# Computed volume per atom and density of elemental crystals

This table covers 13 elemental crystals. The volume per atom and density shown for each were calculated with PBE, with VASP 6.6.1 as the code.

\begin{tabular}{lrr}
\hline
crystal & volume per atom (Å³) & density (g/cm³) \\
\hline
Na (Ia-3) & 42.7 & 0.89 \\
S (P4\_2/mmc) & 35.8 & 1.49 \\
P (Pmmn) & 18.9 & 2.73 \\
Sc (Fmmm) & 25.1 & 2.97 \\
As (Ia-3) & 25.6 & 4.85 \\
Zr (Ibam) & 23.4 & 6.47 \\
Nd (hcp) & 34.4 & 6.95 \\
Sb (Pm-3n) & 27.9 & 7.24 \\
Mn (P6\_3mc) & 12.4 & 7.38 \\
Nb (I4/mmm) & 18.4 & 8.37 \\
Co (I4/mmm) & 10.9 & 9.01 \\
Ag (bcc) & 18.0 & 9.95 \\
Pt (I4\_1/amd) & 17.1 & 18.92 \\
\hline
\end{tabular}

On the whole, the volume per atom goes down as the density goes up: where the density is higher, the volume per atom is mostly smaller. One exception is Nd compared with P: Nd has the higher density of the two (6.95 g/cm³ against 2.73 g/cm³), yet its volume per atom is larger (34.4 Å³ against 18.9 Å³).

Why is Nd denser than P when it has more volume per atom? Its atoms are heavier on average (144.24 u against 30.97 u), and that is enough to outweigh the extra volume. Likewise, Sb has a higher density than Sc (7.24 g/cm³ vs. 2.97 g/cm³) but a volume per atom that is larger (27.9 Å³ vs. 25.1 Å³). Sb has the larger volume per atom but still the higher density, since its atoms weigh 121.76 u on average, compared with 44.96 u in Sc. For Sb the density is 7.24 g/cm³ and for Mn it is 7.38 g/cm³, which is nearly the same. The volumes per atom differ clearly, though, at 27.9 Å³ and 12.4 Å³. Looking at the volume per atom, Na comes out on top with 42.7 Å³, and Co comes last with 10.9 Å³.

Volumes from PBE tend to come out a little larger than measured ones, which makes the densities a little too low.